**Table of change in volume per atom and distance to the site's neighbours for point defects in crystals that contain oxygen**

This table holds change in volume per atom and distance to the site's neighbours for 12 point defects in crystals that contain oxygen. The values come from CHGNet 0.3.0 calculations run in the chgnet package.

| crystal | crystal structure | defect | change in volume (%) | mean distance to neighbours (Å) |
|---|---|---|---|---|
| SiGeO4 | C2 | 4.17% N | -0.76 | 1.6885 |
| SrCu2O2 | I4_1/amd | 25% N | -0.18 | 1.8047 |
| GeO2 | P3_121 | 16.7% N | -2.14 | 1.8582 |
| HfTi2GeO8 | P3 | 4.17% N | -0.78 | 1.8871 |
| PbTiO3 | I4/m | 12.5% V | -0.06 | 1.9065 |
| Sr2CaTeO6 | P2_1/c | 4.17% N | 0.29 | 1.9938 |
| ZnO | zinc blende | Ni-doped, cell of 54 atoms | 0.05 | 2.0170 |
| Ta2O5 | Cmmm | 5% F | 0.66 | 2.0522 |
| Rh2O3 | R-3c | Ni-doped, cell of 40 atoms | -0.77 | 2.1009 |
| HfO2 | P2_1/c | Cu-doped, cell of 24 atoms | -1.19 | 2.1741 |
| In3BiO6 | R3 | Ce-doped, cell of 30 atoms | 2.82 | 2.2902 |
| Ti5Ge3O | P6_3/mcm | V-doped, cell of 36 atoms | -0.96 | 2.5976 |

V-doped Ti5Ge3O tops the table in distance to the site's neighbours with 2.5976 Å, while SiGeO4 with 4.17% N comes last with 1.6885 Å. Knowing the change in volume per atom of a crystal in this table tells little about its distance to the site's neighbours. The change in volume per atom hardly differs between SiGeO4 with 4.17% N and Ni-doped Rh2O3, at -0.76 % and -0.77 %, while the distance to the site's neighbours is 1.6885 Å for SiGeO4 with 4.17% N and 2.1009 Å for Ni-doped Rh2O3.